# Minimum direct gaps in crystals of space group R3m, computed values

For 9 crystals of space group R3m, minimum direct gaps were computed using G0W0@r2SCAN in VASP, and the results are collected below. All calculations start from structures relaxed with HSE06. Mean atomic mass follows from the chemical formula alone and is given for comparison.

| crystal | minimum direct gap (eV) | mean atomic mass (u) |
|---|---|---|
| Ga4CdSb4Se | 0.963 | 95.7 |
| Ge2TeSe | 0.731 | 88.0 |
| Al4HgAs4Se | 2.042 | 68.7 |
| ZnAl4As4Se | 2.741 | 55.2 |
| CaAl4As4Se | 2.209 | 52.7 |
| MgAl4As4Se | 2.842 | 51.1 |
| GaBAsP | 2.086 | 46.6 |
| SiC | 4.181 | 20.0 |
| AlBN2 | 5.552 | 16.5 |

Of all entries, AlBN2 has the largest minimum direct gap (5.552 eV) and Ge2TeSe the smallest (0.731 eV). Sorting by mean atomic mass puts the crystals roughly, but not strictly, in order of falling minimum direct gap. ZnAl4As4Se and GaBAsP go against this: ZnAl4As4Se has the higher mean atomic mass (55.2 u against 46.6 u), yet its minimum direct gap is larger, 2.741 eV against 2.086 eV. The 6 crystals that contain selenium have a mean minimum direct gap of 1.921 eV. The others average 3.940 eV.